Logged here are 9 crystals of space group P4/mmm that contain oxygen with their transverse speed of sound and Poisson's ratio, computed at the MACE-MPA-0+D3(BJ) level using MACE 0.3.16.

```
crystal      transverse speed of sound (km/s)  Poisson's ratio
NaLaHf2O6                               3.270             0.31
Sr2ZrPbO6                               3.380             0.28
KLaHf2O6                                3.484             0.28
SrLi2TaNbO7                             3.612             0.24
NaLaZr2O6                               3.656             0.32
Sr2HfTiO6                               4.079             0.25
KScTi2O6                                4.153             0.34
NaLaTi2O6                               4.432             0.29
CaHfAl2O6                               4.468             0.24
```

The Poisson's ratio shows no steady trend down the group in NaLaTi2O6 0.29, NaLaZr2O6 0.32, NaLaHf2O6 0.31, although the rest of the formula stays the same. No obvious pattern links the transverse speed of sound of these crystals to their Poisson's ratio. The 3 crystals that contain strontium have a mean Poisson's ratio of 0.26, against 0.30 for the others.